### Calculated density of states near the Fermi level and change in volume per atom of point defects in crystals that contain niobium

The table lists the density of states near the Fermi level and change in volume per atom of 10 point defects in crystals that contain niobium, calculated with rev-vdW-DF2 in VASP 6.6.1.

```
crystal,crystal structure,defect,DOS within 0.4 eV of the Fermi level (states/eV per atom),change in volume (%)
NbMoSe2S2,P-6m2,"In-doped, cell of 24 atoms",0.7,2.75
NbV2C3,P-3m1,25% W,0.5,2.71
NbMoSe3S,P3m1,"In-doped, cell of 36 atoms",0.6,2.07
NbW2MoS8,Pmm2,"Ta-doped, cell of 24 atoms",0.4,1.18
NbMoSe4,P-6m2,"Cl-doped, cell of 24 atoms",0.3,0.02
NbW3SeS7,P3m1,"Br-doped, cell of 36 atoms",0.3,-0.14
NbSe2,P-6m2,"As-doped, cell of 36 atoms",0.8,-0.31
NbWSe4,P-6m2,"As-doped, cell of 24 atoms",0.6,-0.69
NbWTe2S2,P-6m2,12.5% P,0.6,-0.97
NbWS4,P-6m2,"Fe-doped, cell of 24 atoms",0.2,-2.43
```

The density of states near the Fermi level is highest for As-doped NbSe2 and lowest for Fe-doped NbWS4. For these crystals, knowing the change in volume per atom says little about the density of states near the Fermi level.